**Computed ionisation energy and band gap of selected films with (11-20) faces**

This table lists the ionisation energy and band gap of 10 films with (11-20) faces, calculated with PBEsol in VASP.

```json
[
  {"crystal": "SiGe5C2(11-20)", "crystal structure": "P3m1", "film": "7.2 Å", "ionisation energy (eV)": 4.69, "band gap (eV)": 0.3},
  {"crystal": "AlInAsP(11-20)", "crystal structure": "R3m", "film": "8.1 Å", "ionisation energy (eV)": 5.34, "band gap (eV)": 1.3},
  {"crystal": "GeSe(11-20)", "crystal structure": "R3m", "film": "3.9 Å", "ionisation energy (eV)": 4.88, "band gap (eV)": 0.8},
  {"crystal": "Cd2PI(11-20)", "crystal structure": "R3m", "film": "4.3 Å", "ionisation energy (eV)": 5.70, "band gap (eV)": 2.2},
  {"crystal": "GaInSb2(11-20)", "crystal structure": "P3m1", "film": "8.9 Å", "ionisation energy (eV)": 4.78, "band gap (eV)": 0.9},
  {"crystal": "VInC2(11-20)", "crystal structure": "R3m", "film": "10.2 Å", "ionisation energy (eV)": 4.22, "band gap (eV)": 0.3},
  {"crystal": "SnPbTe2(11-20)", "crystal structure": "R-3m", "film": "9.0 Å", "ionisation energy (eV)": 4.59, "band gap (eV)": 0.6},
  {"crystal": "Ga5As2P3(11-20)", "crystal structure": "R3m", "film": "5.9 Å", "ionisation energy (eV)": 5.23, "band gap (eV)": 0.2},
  {"crystal": "ZnSiSb2(11-20)", "crystal structure": "R3m", "film": "4.3 Å", "ionisation energy (eV)": 5.10, "band gap (eV)": 0.7},
  {"crystal": "MgZn2O3(11-20)", "crystal structure": "P3m1", "film": "4.8 Å", "ionisation energy (eV)": 5.69, "band gap (eV)": 1.9}
]
```

The band gap ranges from 0.2 eV for Ga5As2P3(11-20) to 2.2 eV for Cd2PI(11-20). The ionisation energy and the band gap broadly increase together: where the ionisation energy is higher, the band gap is usually larger. The tendency does not hold for Ga5As2P3(11-20) and GaInSb2(11-20). Although the ionisation energy of Ga5As2P3(11-20) is higher (5.23 eV compared with 4.78 eV), its band gap, 0.2 eV, is smaller than that of GaInSb2(11-20), 0.9 eV.